This entry collects the bulk modulus, Poisson's ratio and density of 7 crystals of three elements. The values are results of rigid-ion Morse calculations performed with LAMMPS 22 Jul 2025.

```
crystal   structure  bulk modulus (GPa)  Poisson's ratio  density (g/cm³)
Mg3Zn2O5       C2/m              176.27             0.25              5.0
MgZn5O6        P31m              144.83             0.38              5.3
ZnCoO2           Cm              132.95             0.38              5.5
SrCa4O5        C2/m              107.93             0.27              3.8
Li8SnO6      P6_3cm              102.20             0.40              3.0
SrCaO2         R-3m               95.18             0.27              4.4
BaSrO2        P-6m2               63.28             0.29              5.6
```

Within this set of crystals, the density shows no evident dependence on the bulk modulus. The highest density in the table belongs to BaSrO2 (5.6 g/cm³). The lowest is that of Li8SnO6 (3.0 g/cm³). Taking separately the 3 crystals that contain zinc, one obtains a mean density of 5.3 g/cm³. The remaining crystals give 4.2 g/cm³.